# Calculated band gaps of crystals of space group Imm2

Using SCAN in GPAW 26.7.0, we obtained the band gaps of 13 crystals of space group Imm2. The table shows them. The structures come from an earlier relaxation with PBE. The mean atomic mass follows directly from the composition. It is not computed.

| crystal | mean atomic mass (u) | band gap (eV) |
|---|---|---|
| AlIn2SbAs2 | 88 | 0.000 |
| AlGa2As2N | 55 | 0.000 |
| Al2GaAs2P | 51 | 1.793 |
| AlGa2P3 | 43 | 1.965 |
| AlGa2As3 | 65 | 1.019 |
| AlIn4P5 | 64 | 1.206 |
| Al2Ga3AsP4 | 46 | 1.681 |
| AlGa2N3 | 35 | 2.813 |
| NaLiSi2 | 22 | 0.304 |
| AlGa2Sb3 | 89 | 0.265 |
| GeBi2Te3Se | 136 | 0.000 |
| Sc2GeTe3Se | 89 | 0.516 |
| AlGa4P5 | 46 | 1.904 |

Consider AlGa2N3 2.813 eV, AlGa2P3 1.965 eV, AlGa2As3 1.019 eV, AlGa2Sb3 0.265 eV. Here one element is replaced by the next one down its group. Each step lowers the band gap. In most cases, a larger band gap goes with a lower mean atomic mass. An exception is Al2GaAs2P. Its band gap of 1.793 eV is larger than the 0.304 eV of NaLiSi2. Its mean atomic mass of 51 u is higher than the 22 u of NaLiSi2. The 5 crystals that contain phosphorus have a mean band gap of 1.710 eV. The others have a mean of 0.615 eV.